Calculations with LDA in SIESTA gave the mean nearest-neighbour distance, band gap and surface energy for 8 films with (100) faces that contain tin, which are tabulated below.

```
crystal        crystal structure    film  mean nearest-neighbour distance (Å)  band gap (eV)  surface energy (J/m²)
Ag3Sn(100)                  Pmmn   7.2 Å                                2.886          0.000                   1.05
GeSnO4(100)                 Cmmm   9.8 Å                                1.914          0.419                   1.52
SnO2(100)                 rutile   9.5 Å                                2.043          1.313                   1.52
CuAuSn(100)               I4/mmm   6.1 Å                                2.628          0.000                   1.32
Cu2AuSn3(100)               C2/m  10.9 Å                                2.607          0.000                   1.10
Sc2Ni2Sn(100)             P4/mbm   3.5 Å                                2.443          0.000                   1.94
SnPbTeSe(100)             P4/nmm   8.8 Å                                2.907          0.480                   0.44
Ca2SnO4(100)                Pbam   8.6 Å                                2.122          1.747                   1.90
```

- The calculations placed SnPbTeSe(100) at the top of the range in mean nearest-neighbour distance, with 2.907 Å, and GeSnO4(100) at the bottom, with 1.914 Å.
- A larger mean nearest-neighbour distance was, as a rule, accompanied by a lower surface energy.
- One deviation concerned Sc2Ni2Sn(100) and GeSnO4(100). Although Sc2Ni2Sn(100) had the larger mean nearest-neighbour distance, with 2.443 Å against 1.914 Å, its surface energy (1.94 J/m²) was higher than that of GeSnO4(100) (1.52 J/m²).
- A close match in mean nearest-neighbour distance between Ag3Sn(100) (2.886 Å) and SnPbTeSe(100) (2.907 Å) was not reflected in the surface energy, which was 1.05 J/m² and 0.44 J/m², respectively.